## Calculated effective electron mass, band gap and effective hole mass of crystals of three elements

This report covers 9 crystals of three elements. For each of them I calculated the effective electron mass, band gap and effective hole mass with PBE in GPAW, and the table gives the values. All structures were relaxed beforehand with rVV10, and I kept them fixed for the calculations reported here.

\begin{tabular}{lrrrr}
\hline
crystal & structure & electron mass (mₑ) & band gap (eV) & hole mass (mₑ) \\
\hline
WMoO6 & Pmc2\_1 & 0.9 & 1.25 & 1.8 \\
BeSnS2 & P-6m2 & 1.1 & 1.19 & 1.8 \\
W2SeS3 & P3m1 & 0.5 & 0.88 & 0.7 \\
ZnPbTe2 & P6\_3mc & 0.2 & 0.56 & 0.9 \\
Mo2SeS3 & P3m1 & 0.7 & 0.67 & 0.8 \\
WMoO6 & Pmn2\_1 & 0.8 & 1.09 & 1.8 \\
ZnPbSe2 & P6\_3mc & 0.3 & 0.70 & 0.8 \\
Pb4SO3 & Pm & 0.6 & 1.42 & 1.4 \\
ZnPbS2 & P6\_3mc & 0.3 & 0.90 & 0.7 \\
\hline
\end{tabular}

On the whole, a larger effective electron mass is mostly found in the crystals whose effective hole mass is larger. The trend does not hold for ZnPbTe2 and W2SeS3. Although the effective hole mass of ZnPbTe2 is larger (0.9 mₑ compared with 0.7 mₑ), its effective electron mass of 0.2 mₑ is smaller than the 0.5 mₑ of W2SeS3. Among the crystals that contain zinc, 3 in all, the effective electron mass averages 0.3 mₑ, against 0.8 mₑ for the others.